Computed Poisson's ratio and Debye temperature for elemental crystals

The table holds 12 elemental crystals with their Poisson's ratio and Debye temperature, all calculated with rVV10 using VASP.

| crystal | Poisson's ratio | elastic Debye temperature (K) |
|---|---|---|
| C (diamond) | 0.0710 | 2203 |
| Tc (fcc) | 0.3006 | 469 |
| Pt (fcc) | 0.4003 | 207 |
| Re (fcc) | 0.2826 | 397 |
| Ni (fcc) | 0.2959 | 477 |
| Al (fcc) | 0.3127 | 461 |
| Au (fcc) | 0.4404 | 123 |
| Ag (fcc) | 0.3698 | 209 |
| Si (diamond) | 0.2088 | 633 |
| Cu (fcc) | 0.3428 | 343 |
| Sn (diamond) | 0.2781 | 185 |
| Pd (fcc) | 0.3855 | 254 |

Where the Debye temperature is higher, the Poisson's ratio is usually lower. The rule is not strict. Compare Al and Sn. The Debye temperature of Al is higher (461 K against 185 K), and still its Poisson's ratio is higher (0.3127 against 0.2781). Averaged over the 3 crystals that have the diamond structure, the Poisson's ratio is 0.1860. For the rest it is 0.3478. The Poisson's ratio of Au, 0.4404, is the highest Poisson's ratio here, while that of C, 0.0710, is the lowest Poisson's ratio.